Lattice parameter b, lattice parameter c and density computed for crystals of space group C222 that contain germanium

Below are calculated values of the lattice parameter b, lattice parameter c and density for 6 crystals of space group C222 that contain germanium, obtained with r2SCAN+D3(BJ)-ATM in the unnamed plane-wave code. The mean atomic mass is not a result of the calculations but follows directly from the formula.

| crystal | b (Å) | c (Å) | density (g/cm³) | mean atomic mass (u) |
|---|---|---|---|---|
| W2MoGe6 | 8.30 | 6.75 | 11.13 | 99.9 |
| Ge2CO6 | 8.47 | 5.48 | 3.61 | 28.1 |
| TiNbSi3Ge | 8.65 | 8.36 | 5.67 | 49.6 |
| ZrTi2NbSi6Ge2 | 8.69 | 8.47 | 5.46 | 49.5 |
| ZrTiSi3Ge | 8.80 | 8.54 | 5.26 | 49.3 |
| Ge2Se6C | 12.09 | 6.95 | 3.94 | 70.1 |

Of all the crystals listed, W2MoGe6 has the highest density (11.13 g/cm³) and Ge2CO6 the lowest (3.61 g/cm³). On the whole, crystals with a higher density also tend to have a higher mean atomic mass, although the trend is not without exceptions. ZrTi2NbSi6Ge2 and Ge2Se6C run against this tendency. Although the density of ZrTi2NbSi6Ge2 is higher, 5.46 g/cm³ as against 3.94 g/cm³, its mean atomic mass (49.5 u) is lower than that of Ge2Se6C (70.1 u). That Ge2Se6C is less dense than ZrTi2NbSi6Ge2 while having heavier atoms follows from the larger volume per atom of Ge2Se6C, 29.52 Å³ against 15.04 Å³, as density is mean atomic mass over volume per atom.